### Band gap and ionisation energy across films that contain indium

This entry collects the band gap and ionisation energy of 8 films that contain indium. All values come from optB88-vdW calculations run in CP2K 2026.2. The crystal structures used here had been relaxed beforehand with r2SCAN.

| crystal | crystal structure | film | band gap (eV) | ionisation energy (eV) |
|---|---|---|---|---|
| InBP2(11-20) | R3m | 5.4 Å | 0.157 | 4.43 |
| GaIn5N6(10-10) | P31m | 5.2 Å | 0.223 | 5.28 |
| Sc5InN6(100) | C2/m | 14.3 Å | 0.294 | 3.75 |
| GaIn4Sb5(100) | I-4m2 | 9.3 Å | 0.492 | 4.70 |
| YScInN3(010) | Imm2 | 9.4 Å | 1.272 | 4.15 |
| Ga4InP5(010) | Cm | 7.8 Å | 1.308 | 5.55 |
| GaInAs2(11-20) | R3m | 4.2 Å | 1.533 | 5.31 |
| Al3In2P5(11-20) | R3m | 4.0 Å | 2.157 | 6.02 |

There is a broad tendency for the ionisation energy to follow the band gap, so that a larger band gap mostly comes with a higher ionisation energy. Compare YScInN3(010) with GaIn5N6(10-10). The former has the larger band gap, 1.272 eV against 0.223 eV, but its ionisation energy is lower, 4.15 eV against 5.28 eV. At 2.157 eV, the band gap of Al3In2P5(11-20) is the largest listed, whereas that of InBP2(11-20), at 0.157 eV, is the smallest.